Here we collect the distance to the site's neighbours and change in volume per atom of 9 point defects in crystals that contain germanium. Every value was calculated with MACE-MPA-0+D3(BJ), using MACE 0.3.16.

| crystal | crystal structure | defect | mean distance to neighbours (Å) | change in volume (%) |
|---|---|---|---|---|
| RuGe | P2_13 | Si-doped, cell of 32 atoms | 2.7600 | −0.6 |
| ZrHfGe2O8 | I-4 | 12.5% Ga | 1.8689 | 0.6 |
| GeSnO4 | P2/c | H-doped, cell of 24 atoms | 2.0856 | 1.5 |
| Si2GeO6 | C2 | 16.7% N | 1.7349 | 1.6 |
| KAlGeO4 | P31c | 25% Si | 1.6444 | 0.0 |
| Si4GeC5 | I-4m2 | Al-doped, cell of 50 atoms | 1.9849 | −0.1 |
| Ge3Sn | P3m1 | 25% In | 2.6096 | 0.6 |
| HfGeO4 | Cmmm | 25% N | 2.0275 | 2.7 |
| LiGe2N3 | Cmc2_1 | O-doped, cell of 36 atoms | 1.8814 | 0.0 |

Of all the crystals in the table, HfGeO4 with 25% N has the largest change in volume per atom at 2.7 %, while Si-doped RuGe has the smallest change in volume per atom at −0.6 %. The distance to the site's neighbours does not follow the change in volume per atom in any obvious way across this set of crystals. Taking the 5 crystals that contain oxygen on their own, their change in volume per atom averages 1.3 %. For the remaining crystals the mean is 0.0 %.